Calculations with SevenNet-0 in SevenNet were carried out for 14 crystals of three elements. The resulting bulk modulus, density and Poisson's ratio are summarized in the table.

| crystal | structure | bulk modulus (GPa) | density (g/cm³) | Poisson's ratio |
|---|---|---|---|---|
| Si5Ge3Sn2 | Cm | 58.00 | 4.1 | 0.3378 |
| MgSnAs2 | R3m | 39.49 | 4.2 | 0.3544 |
| Ga2InP3 | I-4m2 | 68.94 | 4.3 | 0.3181 |
| TiNbSi4 | P2_1/m | 147.23 | 4.7 | 0.3645 |
| LaAl3Hg | I4mm | 73.19 | 6.3 | 0.4178 |
| KInIr | half-Heusler | 41.95 | 7.2 | 0.2797 |
| Ni8Si3Ge5 | Pm | 141.38 | 7.3 | 0.3945 |
| Nb2CN | Imm2 | 277.78 | 7.6 | 0.2919 |
| HfTi2C3 | P-3m1 | 253.27 | 7.8 | 0.2651 |
| RbTaN2 | R-3m | 139.02 | 8.2 | 0.3091 |
| VMo2N | P6_3/mmc | 317.23 | 8.5 | 0.4435 |
| InCoCu | P3m1 | 138.22 | 8.8 | 0.3673 |
| FeNiPt | P3m1 | 206.39 | 13.4 | 0.4083 |
| Cr3Pt2W3 | R32 | 267.70 | 15.6 | 0.4100 |

The highest density in the table is found for Cr3Pt2W3 (15.6 g/cm³), and the lowest density for Si5Ge3Sn2 (4.1 g/cm³). Crystals with a higher bulk modulus tend to have a higher density as well. An exception to this tendency is provided by Nb2CN and InCoCu: Nb2CN has the higher bulk modulus of the two (277.78 GPa against 138.22 GPa), yet its density (7.6 g/cm³) is lower than that of InCoCu (8.8 g/cm³). A mean density of 5.4 g/cm³ is obtained for the 3 crystals that contain silicon, and one of 8.4 g/cm³ for the rest.